## Calculated effective electron mass and mean nearest-neighbour distance for sheets that contain lead

This table collects calculated effective electron mass and mean nearest-neighbour distance for 11 sheets that contain lead. The method throughout is PBEsol, and the program is VASP 6.6.1.

```
crystal	electron mass (mₑ)	mean nearest-neighbour distance (Å)
Pb3SO6	0.6	1.890
CdPb3O4	0.7	2.232
PbS	0.1	2.662
Pb8TeSe3S4	0.1	2.750
Pb4TeSeS2	0.2	2.766
PbSe	0.1	2.794
PbCl2	0.4	2.893
SnPbI6	1.1	2.914
PbTe	0.1	2.991
PbBr2	0.3	3.027
PbI2	0.3	3.214
```

Among these crystals the mean nearest-neighbour distance is largest for PbI2 and smallest for Pb3SO6, with values of 3.214 Å and 1.890 Å. Sorting the table by the mean nearest-neighbour distance leaves the effective electron mass without any clear pattern.